Calculated density, phonon-limited resistivity at 300 K, formation energy and volume per atom for crystals of three elements

The density, phonon-limited resistivity at 300 K, formation energy and volume per atom of 10 crystals of three elements were calculated with r2SCAN in the unnamed plane-wave code and are gathered in the table that follows.

```
crystal            density (g/cm³)  resistivity from phonons at 300 K (μΩ cm)  formation energy (eV/atom)  volume per atom (Å³)
Sc2SeS (R-3m)                  4.4                                       47.8                      -2.006                  19.0
TiNbB (P3m1)                   5.8                                       36.8                      -0.291                  14.5
ScIrSi3 (I4mm)                 6.6                                       36.0                      -0.662                  16.2
TiAlMo2 (P4/mmm)               7.0                                       19.0                      -0.128                  15.7
TiNbC2 (P4/mmm)                6.4                                       18.5                      -0.900                  10.7
Ti2TaSi2 (P4/mbm)              7.3                                       18.3                      -0.797                  15.2
Mo2SiP (P-6m2)                 7.1                                       17.7                      -0.507                  14.6
InCu4Pd (F-43m)                9.7                                       14.9                      -0.113                  13.5
TaCuIr2 (P4/mmm)              18.2                                       11.1                      -0.455                  14.3
TaNbW2 (F-43m)                15.9                                        7.1                      -0.063                  16.8
```

On the whole, the density runs against the phonon-limited resistivity at 300 K. Where the phonon-limited resistivity at 300 K is higher, the density is usually lower. Not every pair follows it, however. For ScIrSi3 the phonon-limited resistivity at 300 K is 36.0 μΩ cm and for TiNbC2 it is 18.5 μΩ cm, so ScIrSi3 has the higher phonon-limited resistivity at 300 K, but its density of 6.6 g/cm³ is higher than the 6.4 g/cm³ found for TiNbC2. The 3 crystals that contain tantalum have a mean phonon-limited resistivity at 300 K of 12.2 μΩ cm, while the remaining ones average 27.2 μΩ cm.